Density, minimum direct gap and volume per atom for crystals of four elements

Calculated values of density, minimum direct gap and volume per atom for 10 crystals of four elements follow. Method: PBEsol. Program: VASP 6.6.1. The mean atomic mass requires no calculation beyond the formula.

```
crystal             density (g/cm³)  mean atomic mass (u)  minimum direct gap (eV)  volume per atom (Å³)
Ba2CeSnO6 (P4/mmm)              6.7                 62.95                     2.29                15.674
AlGa2BAs4 (Pm)                  4.9                 59.62                     0.18                20.264
RbAlPBr (Cc)                    3.0                 55.83                     1.97                31.153
Al2Ga4SbP5 (Cm)                 3.9                 50.79                     0.60                21.492
Cd2HgC3N6 (C2/m)                5.6                 45.46                     1.52                13.387
Al4GaAs2P3 (R3m)                3.3                 42.04                     1.62                21.369
Sc2Ga2InN5 (Immm)               6.3                 41.42                     1.51                10.878
HfTi2GeO8 (Pmmm)                6.1                 39.57                     1.28                10.698
YNbGe2O8 (I-4)                  6.0                 37.92                     2.96                10.524
Y3Sc2B3N8 (Pm)                  3.9                 31.32                     0.95                13.223
```

A higher mean atomic mass mostly goes with a larger volume per atom in this table. One case against the trend: for Ba2CeSnO6 the mean atomic mass is 62.95 u and the volume per atom is 15.674 Å³, for Al2Ga4SbP5 the mean atomic mass is 50.79 u and the volume per atom is 21.492 Å³. The higher mean atomic mass here comes with the smaller volume per atom.

HfTi2GeO8 and Y3Sc2B3N8 also go against the tendency. The mean atomic mass of HfTi2GeO8 is higher (39.57 u vs. 31.32 u), but its volume per atom (10.698 Å³) is smaller than that of Y3Sc2B3N8 (13.223 Å³). For RbAlPBr the volume per atom is 31.153 Å³, the largest volume per atom listed. For YNbGe2O8 it is 10.524 Å³, the smallest volume per atom listed.